How crystals that contain nitrogen differ in maximum zone-centre phonon frequency without LO shift, Poisson's ratio and Young's modulus

None of the values below were measured. The maximum zone-centre phonon frequency without LO shift, Poisson's ratio and Young's modulus of these 8 crystals that contain nitrogen were calculated with MACE-MPA-0 in MACE.

```
crystal    structure  max. phonon at Γ, no LO shift (cm⁻¹)  Poisson's ratio  Young's modulus (GPa)
ZrHfN2O         I4mm                                655.98           0.3896                     85
Ta4BrN          P4mm                                382.87           0.3677                     65
RuMo2N3       Cmc2_1                                545.82           0.3240                    361
Zr2TiNbN4       Pmmm                                533.20           0.3139                    302
Si3N2O3       Cmc2_1                               1006.92           0.3111                    266
Zr2Hf4CN5         Cm                                526.28           0.2627                    381
Zr2VCN2         I4mm                                616.26           0.2595                    337
Ti4VCN4          R3m                                594.44           0.2387                    391
```

As a rule, the Young's modulus falls as the Poisson's ratio rises in this table. Not every pair fits. With a Poisson's ratio of 0.3240, RuMo2N3 is ahead of Si3N2O3 at 0.3111, but its Young's modulus of 361 GPa is higher than the 266 GPa of Si3N2O3. ZrHfN2O tops the list for Poisson's ratio with 0.3896, while Ti4VCN4 comes last with 0.2387.